Calculations with PBE, performed in CP2K 2026.2, yield the maximum atomic spin moments of the 7 crystals that contain boron listed below. All calculations use structures relaxed beforehand with PBEsol. No calculation enters the mean atomic mass, which is given by the formula of each crystal.

\begin{tabular}{lrrr}
\hline
crystal & structure & mean atomic mass (u) & max. spin moment of an atom (μB) \\
\hline
CrBO3 & R-3c & 22.16 & 3.10 \\
SrYTiB2O7 & R3 & 29.83 & 0.97 \\
MnCoB2P2 & Pm & 32.91 & 1.01 \\
Fe4B3 & C2/c & 36.54 & 1.88 \\
Co4B3 & C2/c & 38.31 & 0.38 \\
CrFe4SiB2 & I4/mcm & 40.64 & 1.59 \\
Fe2CoNiB2 & Pma2 & 41.82 & 2.04 \\
\hline
\end{tabular}

The mean atomic mass gives no reliable indication of the maximum atomic spin moment in this set. The 3 crystals that contain cobalt have a mean maximum atomic spin moment of 1.14 μB. For the remaining crystals the mean is 1.89 μB.